### Fermi velocity and density of states near the Fermi level across crystals of four elements

This entry collects Fermi velocity and density of states near the Fermi level of 14 crystals of four elements. We calculated everything with r2SCAN, using GPAW 26.7.0. All geometries had been relaxed with PBE before this step. The column for mean atomic mass is just taken from the formula, no calculation involved.

| crystal | mean Fermi velocity (×10⁵ m/s) | mean atomic mass (u) | DOS within 0.2 eV of the Fermi level (states/eV per atom) |
|---|---|---|---|
| TaNbAsP (Imm2) | 3.449 | 94.9 | 0.16 |
| InAgAuPd (P3m1) | 9.355 | 131.5 | 0.32 |
| AlCuAgPt (Pmmm) | 7.478 | 98.4 | 0.36 |
| GaBSbAs (P3m1) | 8.916 | 69.3 | 0.37 |
| AlCoNiIr (F-43m) | 3.822 | 84.2 | 0.45 |
| TiNbCoRu (P4mm) | 3.578 | 75.2 | 0.50 |
| AlFeNiRu (F-43m) | 3.154 | 60.6 | 0.52 |
| TiAlCoMo (F-43m) | 3.672 | 57.4 | 0.53 |
| CuPtAsI (P3m1) | 3.604 | 115.1 | 0.56 |
| NiPtAsI (P3m1) | 3.477 | 113.9 | 0.59 |
| AlNiWMo (F-43m) | 3.189 | 91.4 | 0.77 |
| TiCoAuMo (P4mm) | 2.770 | 99.9 | 0.95 |
| TiAlWMo (F-43m) | 2.533 | 88.7 | 1.00 |
| TiCoNiMo (F-43m) | 1.987 | 65.4 | 1.30 |

TiCoNiMo comes out with the highest density of states near the Fermi level, 1.30 states/eV per atom. The lowest density of states near the Fermi level belongs to TaNbAsP, at 0.16 states/eV per atom. On the whole, crystals with a higher density of states near the Fermi level have a lower Fermi velocity, though not every pair follows this. Compare AlCoNiIr with TaNbAsP: density of states near the Fermi level is 0.45 states/eV per atom and 0.16 states/eV per atom, Fermi velocity is 3.822 ×10⁵ m/s and 3.449 ×10⁵ m/s. So AlCoNiIr has the higher density of states near the Fermi level but the higher Fermi velocity. NiPtAsI also goes against the trend when compared with AlFeNiRu. It has the higher density of states near the Fermi level, 0.59 states/eV per atom to 0.52 states/eV per atom, and still its Fermi velocity of 3.477 ×10⁵ m/s is higher than the 3.154 ×10⁵ m/s found for AlFeNiRu. Mean density of states near the Fermi level: 0.91 states/eV per atom for the 5 crystals that contain molybdenum, 0.43 states/eV per atom for all others.